These are calculated values, not measured ones: density and minimum direct gap for 12 crystals of space group P6_3/mmc, computed with SCAN using VASP 6.6.1.

```
crystal  density (g/cm³)  minimum direct gap (eV)
NaLiO              2.493                      4.0
CaHCl              2.495                      4.2
KO                 2.624                      2.8
MgO                3.083                      4.1
CaHBr              3.525                      4.0
ScN                3.643                      1.6
InI                3.788                      2.4
CaHI               4.168                      3.9
NaInO2             4.644                      1.3
CsO                4.927                      2.6
PbS                6.191                      1.6
InCuO2             6.387                      1.2
```

Of all entries, CaHCl has the largest minimum direct gap (4.2 eV), while the minimum direct gap of InCuO2 is smallest (1.2 eV). The minimum direct gap and the density tend to move in opposite directions in this table.

The trend breaks for CsO and ScN. Although CsO has the larger minimum direct gap of the two (2.6 eV and 1.6 eV), its density is higher, at 4.927 g/cm³ against 3.643 g/cm³. Replacing one element by the next one down its group decreases the minimum direct gap at each step: CaHCl 4.2 eV, CaHBr 4.0 eV, CaHI 3.9 eV. The mean minimum direct gap is 4.0 eV among the 3 crystals that contain calcium and 2.4 eV among the others.